The table lists the minimum direct gaps of 13 crystals that contain sodium, calculated with HSE06@PBE in GPAW. All calculations start from structures relaxed with PBEsol. Only the mean atomic mass is not a calculated value. It is derived from the formula.

| crystal | structure | mean atomic mass (u) | minimum direct gap (eV) |
|---|---|---|---|
| NaAlH4 | P4_2/nmc | 9 | 5.1 |
| Na3NbS4 | P-43m | 36 | 4.3 |
| NaLaTe2 | R-3m | 104 | 2.9 |
| KNaTe | Pnma | 63 | 2.9 |
| Na3YCl6 | R-3 | 37 | 7.0 |
| NaZnP | half-Heusler | 40 | 1.4 |
| NaPTeSe | R3m | 65 | 1.5 |
| Na2CO3 | C2/m | 18 | 6.0 |
| NaAgBr2 | R-3m | 73 | 3.6 |
| NaMgF3 | cubic perovskite | 21 | 8.7 |
| Na3CaBiSe4 | P-43m | 70 | 2.5 |
| Na2InCl3 | P-3m1 | 45 | 3.6 |
| NaGaH4 | P4_2/nmc | 16 | 4.9 |

The largest minimum direct gap in the table belongs to NaMgF3 (8.7 eV), the smallest to NaZnP (1.4 eV). There is a general tendency for the mean atomic mass to be lower in crystals where the minimum direct gap is larger. Compare NaAgBr2 and NaZnP: the minimum direct gap of NaAgBr2 is larger (3.6 eV against 1.4 eV), while its mean atomic mass of 73 u is higher than the 40 u of NaZnP. Among the 3 crystals that contain tellurium, the minimum direct gap averages 2.4 eV. The other crystals average 4.7 eV.